We computed the Fermi velocity and density of states near the Fermi level of 8 crystals of space group F-43m that contain indium with PBE in FLEUR. The values are listed below. The geometries entering these calculations come from a prior relaxation with PBEsol.

```json
[
  {"crystal": "InCoNiCu", "mean Fermi velocity (×10⁵ m/s)": 2.141, "DOS within 0.2 eV of the Fermi level (states/eV per atom)": 1.399},
  {"crystal": "CaLiIn2", "mean Fermi velocity (×10⁵ m/s)": 5.838, "DOS within 0.2 eV of the Fermi level (states/eV per atom)": 0.546},
  {"crystal": "Li2InPd", "mean Fermi velocity (×10⁵ m/s)": 8.897, "DOS within 0.2 eV of the Fermi level (states/eV per atom)": 0.368},
  {"crystal": "MnInFeCo", "mean Fermi velocity (×10⁵ m/s)": 1.763, "DOS within 0.2 eV of the Fermi level (states/eV per atom)": 1.265},
  {"crystal": "MnInNiAu", "mean Fermi velocity (×10⁵ m/s)": 5.838, "DOS within 0.2 eV of the Fermi level (states/eV per atom)": 0.566},
  {"crystal": "Li2InNi", "mean Fermi velocity (×10⁵ m/s)": 6.847, "DOS within 0.2 eV of the Fermi level (states/eV per atom)": 0.461},
  {"crystal": "Li2InPt", "mean Fermi velocity (×10⁵ m/s)": 8.829, "DOS within 0.2 eV of the Fermi level (states/eV per atom)": 0.351},
  {"crystal": "MgZrInRu", "mean Fermi velocity (×10⁵ m/s)": 3.794, "DOS within 0.2 eV of the Fermi level (states/eV per atom)": 0.699}
]
```

In most cases, a higher density of states near the Fermi level goes together with a lower Fermi velocity. A comparison of InCoNiCu with MnInFeCo runs against this tendency: InCoNiCu has a higher density of states near the Fermi level (1.399 states/eV per atom against 1.265 states/eV per atom), and yet its Fermi velocity, 2.141 ×10⁵ m/s, is higher than the 1.763 ×10⁵ m/s of MnInFeCo.

The series Li2InNi 0.461 states/eV per atom, Li2InPd 0.368 states/eV per atom, Li2InPt 0.351 states/eV per atom differs in a single element, taken from successive rows of one group, and the density of states near the Fermi level drops steadily along it. Of all entries, InCoNiCu shows the highest density of states near the Fermi level, at 1.399 states/eV per atom, while Li2InPt shows the lowest density of states near the Fermi level, at 0.351 states/eV per atom. For the 4 crystals that contain lithium, the mean density of states near the Fermi level comes to 0.431 states/eV per atom. The other crystals give a mean of 0.982 states/eV per atom.